Using GPAW at the GLLB-SC level, I obtained the band gaps for 8 crystals of space group P-3m1, as tabulated below. The geometries come from an earlier relaxation with r2SCAN+rVV10, not from the method used for the properties. The mean atomic mass in the table is not a result of the calculations but follows directly from each formula.

```
crystal,band gap (eV),mean atomic mass (u)
HC,5.9,6.51
SiH,3.2,14.55
GeH,1.5,36.82
Sc2Ge2S5,1.5,43.94
Ge2P2Te5,0.4,93.91
Sc2Ge2Te5,1.3,97.02
GeSb4Te7,0.6,121.07
Ge2Bi2Te5,1.2,133.47
```

At the upper end of the band gap values lies HC with 5.9 eV. At the lower end lies Ge2P2Te5 with 0.4 eV. A higher mean atomic mass mostly goes along with a smaller band gap in this set.

An exception: Ge2Bi2Te5 has a higher mean atomic mass than Ge2P2Te5 (133.47 u against 93.91 u), yet its band gap of 1.2 eV is larger than the 0.4 eV of Ge2P2Te5. Averaged over the 3 crystals that contain hydrogen, the band gap is 3.5 eV. The remaining crystals average 1.0 eV.